# Gap between filled and empty levels and defect formation energy of point defects in crystals that contain magnesium

The following table gives the gap between filled and empty levels and defect formation energy for 7 point defects in crystals that contain magnesium. The values are results of PBEsol calculations run in VASP 6.6.1.

| crystal | crystal structure | defect | gap between filled and empty levels (eV) | defect formation energy (eV) |
|---|---|---|---|---|
| MgCr2O4 | I4_1/amd | Cr vacancy, cell of 27 atoms | 0.00 | 4.0 |
| MgTi2NiO6 | R3 | Ti-on-Ni antisite, cell of 40 atoms | 0.00 | -4.7 |
| LiMgBi | half-Heusler | Li-on-Mg antisite, cell of 24 atoms | 0.00 | 0.2 |
| MgS | P6_3mc | Mg vacancy (site 1 of 4), cell of 47 atoms | 0.07 | 6.3 |
| Mg2SiSnN4 | I-4 | Sn-on-Mg antisite (site 1 of 2), cell of 32 atoms | 0.09 | 4.5 |
| Mg3B2O6 | Pnnm | H interstitial, cell of 45 atoms | 0.88 | 3.1 |
| MgSe2O5 | Pbcn | Mg interstitial, cell of 33 atoms | 2.57 | -1.6 |

A comparison of group means shows that the 4 crystals that contain oxygen average 0.86 eV in gap between filled and empty levels, and the others 0.05 eV. No clear relation between gap between filled and empty levels and defect formation energy can be seen in this table. The defects are neutral, and their energies are for atoms exchanged with the pure elements.